For 16 crystals that contain lead, minimum optical phonon frequency, volume per atom, elastic constant C33 and formation energy were calculated with PBEsol in GPAW. The table sums up what came out.

```
crystal,structure,min. optical phonon at Γ (cm⁻¹),volume per atom (Å³),C33 (GPa),formation energy (eV/atom)
Sr2TiPbO6,P4/mmm,-218,13.373,287.38,-2.4204
Zr2HfPb3O9,P3m1,31,14.390,187.13,-2.5527
Ba2TiPbO6,P4mm,71,14.263,165.64,-2.4725
CdPbSe2,P4/mmm,29,25.284,128.87,-0.4490
BaPbH6,R-3m,-179,13.066,119.41,0.1210
ZrPb3,I4/mmm,45,25.881,97.03,0.0020
SiGe2Pb,P-4m2,48,25.870,86.15,0.2122
Pb6SeS5,P-3m1,28,26.017,83.77,-0.5508
Pb3SeS2,P-3m1,45,26.457,82.98,-0.5451
ZnPb2Te2S,P-3m1,36,26.851,80.18,-0.3367
BaPbS2,R-3m,45,28.794,76.64,-1.3223
SnPb2Te2S,P-3m1,38,29.747,70.83,-0.3852
CdPbTe2,R-3m,55,29.840,69.69,-0.3023
SnPbTe2,R-3m,29,32.063,68.46,-0.3213
SiPb3,P-4m2,10,34.855,47.64,0.3993
NaPb,P4/mmm,102,27.439,41.76,-0.1479
```

Sorting by elastic constant C33 mostly sorts by volume per atom in reverse: crystals with a higher elastic constant C33 generally show a smaller volume per atom. Compare Zr2HfPb3O9 with BaPbH6: Zr2HfPb3O9 has the higher elastic constant C33, 187.13 GPa against 119.41 GPa, and still its volume per atom is larger, 14.390 Å³ against 13.066 Å³. The same kind of exception shows up for CdPbTe2 and NaPb. Although CdPbTe2 has the higher elastic constant C33 of the two (69.69 GPa vs. 41.76 GPa), its volume per atom of 29.840 Å³ is larger than the 27.439 Å³ of NaPb. Sr2TiPbO6 comes out on top for elastic constant C33 with 287.38 GPa, while NaPb sits at the bottom with 41.76 GPa. For elastic constant C33, the mean is 213.38 GPa across the 3 crystals that contain oxygen and 81.03 GPa across the others. When reading the table, treat any frequency listed as negative as imaginary. That tells us the structure would not stay in this form.